The table lists the density of states near the Fermi level and substitution energy of 11 point defects in crystals that contain antimony. All values were calculated with r2SCAN in GPAW.

```
crystal     crystal structure                      defect  DOS within 0.4 eV of the Fermi level (states/eV per atom)  substitution energy (eV)
Ga2InSb2As               P3m1  Te-doped, cell of 24 atoms                                                      0.114                     -0.10
AlIn2Sb2As               P3m1   S-doped, cell of 24 atoms                                                      0.135                     -0.47
Sb                       R-3m  Te-doped, cell of 32 atoms                                                      0.222                      0.40
GaIn2Sb3                 P3m1  Hf-doped, cell of 24 atoms                                                      0.265                      1.16
Al2GaInSb4               P222  Cd-doped, cell of 32 atoms                                                      0.342                     -0.31
Cu3SbS4                 I-42m  Ti-doped, cell of 32 atoms                                                      0.393                     -3.56
GeSb2Te4                 R-3m  Sn-doped, cell of 28 atoms                                                      0.452                     -0.54
CaHgGeSb2               P-6m2  Na-doped, cell of 30 atoms                                                      0.460                      1.10
TiSb2                  I4/mcm  Mo-doped, cell of 24 atoms                                                      0.476                      1.58
Bi2SbSe3                P-3m1  Pb-doped, cell of 24 atoms                                                      0.509                     -1.12
Nb6BiSb                  Pm-3  Sn-doped, cell of 32 atoms                                                      0.733                      0.46
```

In this table, no clear relation is seen between substitution energy and density of states near the Fermi level. A mean density of states near the Fermi level of 0.214 states/eV per atom is obtained for the 4 crystals that contain indium. The remaining crystals give 0.464 states/eV per atom.

The defects are neutral. Their energies are given for atoms exchanged with the pure elements.